Point defects in crystals that contain hafnium: distance to the site's neighbours and density of states near the Fermi level

Please find below the distance to the site's neighbours and density of states near the Fermi level of 13 point defects in crystals that contain hafnium, which I calculated with PBE in Quantum ESPRESSO 7.5.

| crystal | crystal structure | defect | mean distance to neighbours (Å) | DOS within 0.4 eV of the Fermi level (states/eV per atom) |
|---|---|---|---|---|
| ScHf3 | P6_3/mmc | Zr-doped, cell of 24 atoms | 3.18 | 0.90 |
| HfFe2 | cubic Laves | 25% Mn | 2.48 | 0.85 |
| Hf2CuSb3 | P-4m2 | Co-doped, cell of 24 atoms | 2.80 | 0.58 |
| Hf2Au | I4/mmm | 5.56% Nb | 3.09 | 0.54 |
| HfTaSe4 | – | 12.5% Bi, sheet | 3.02 | 0.41 |
| HfNb3Al2C2 | P3m1 | 12.5% Ga | 3.04 | 0.35 |
| ZrHfTiN3 | P3m1 | Bi-doped, cell of 24 atoms | 2.41 | 0.35 |
| Zr2HfCrN4 | R3m | Mo-doped, cell of 32 atoms | 2.22 | 0.32 |
| HfAl3 | I4/mmm | 12.5% Zr | 2.91 | 0.28 |
| Hf2Ti3C5 | R-3m | 11.1% W | 2.19 | 0.21 |
| ZrHfCN | R3m | 25% Bi | 2.47 | 0.21 |
| ZrHfC2 | P4/mmm | P-doped, cell of 32 atoms | 2.47 | 0.16 |
| Hf4C3N | R-3m | 25% Zr | 2.35 | 0.15 |

Crystals with a larger distance to the site's neighbours tend, on the whole, to have a higher density of states near the Fermi level as well. For HfNb3Al2C2 with 12.5% Ga and HfFe2 with 25% Mn the tendency is reversed. The distance to the site's neighbours is 3.04 Å for HfNb3Al2C2 with 12.5% Ga and 2.48 Å for HfFe2 with 25% Mn, while the density of states near the Fermi level is 0.35 states/eV per atom and 0.85 states/eV per atom, so that the density of states near the Fermi level of HfNb3Al2C2 with 12.5% Ga is lower despite its larger distance to the site's neighbours. HfFe2 with 25% Mn and ZrHfCN with 25% Bi have nearly the same distance to the site's neighbours (2.48 Å and 2.47 Å) but clearly different values of density of states near the Fermi level (0.85 states/eV per atom and 0.21 states/eV per atom). The distance to the site's neighbours ranges from 2.19 Å for Hf2Ti3C5 with 11.1% W to 3.18 Å for Zr-doped ScHf3. The 4 crystals that contain nitrogen have a mean distance to the site's neighbours of 2.36 Å, the others one of 2.80 Å.